**Computed Grüneisen parameter and elastic constant C12 for crystals of space group R-3m that contain oxygen**

For 11 crystals of space group R-3m that contain oxygen, we calculated the Grüneisen parameter and elastic constant C12 with PBEsol, using VASP. The results are collected in the table below.

| crystal | Grüneisen parameter at 300 K | C12 (GPa) |
|---|---|---|
| KScO2 | 1.586 | 64.3 |
| Ba2CuBrO2 | 1.087 | 39.6 |
| CaMgO2 | 1.641 | 81.7 |
| KLaO2 | 1.409 | 59.4 |
| NaCoO2 | 1.366 | 94.3 |
| CuRhO2 | 0.773 | 113.3 |
| Cu3AgO2 | 0.872 | 69.3 |
| CoCuO2 | 1.104 | 105.6 |
| Ba2CuIO2 | 1.090 | 36.6 |
| NaTiO2 | 1.612 | 76.8 |
| SrHgO2 | 0.750 | 34.2 |

We find no clear relation between the elastic constant C12 and the Grüneisen parameter in this table. The mean Grüneisen parameter is 0.985 among the 5 entries that contain copper and 1.394 among those that do not. CaMgO2 has the largest Grüneisen parameter in the table, at 1.641, and SrHgO2 has the smallest Grüneisen parameter, at 0.750.